**Crystals that contain titanium: densities of states near the Fermi level**

Calculated values, PBE in CP2K 2026.2: densities of states near the Fermi level for 6 crystals that contain titanium, one row per crystal. All geometries come from an earlier relaxation with PBEsol. The mean atomic mass is not a result of the calculations. It follows from the formula.

```
crystal             mean atomic mass (u)  DOS within 0.2 eV of the Fermi level (states/eV per atom)
SrZrTi2O6 (P4/mmm)                    37                                                       0.48
TiIn (P4/mmm)                         81                                                       0.77
TiNbAl2 (I-4m2)                       49                                                       0.67
TiMo3C4 (C2/m)                        48                                                       0.44
Ti4CN3 (Pm-3m)                        31                                                       0.36
TiV (Pmmn)                            49                                                       1.36
```

I get the lowest density of states near the Fermi level for Ti4CN3 (0.36 states/eV per atom) and the highest density of states near the Fermi level for TiV (1.36 states/eV per atom). As a rough rule, a higher mean atomic mass comes with a higher density of states near the Fermi level in these crystals. Compare TiIn and TiV. The mean atomic mass of TiIn is higher (81 u against 49 u), and still its density of states near the Fermi level is lower (0.77 states/eV per atom against 1.36 states/eV per atom).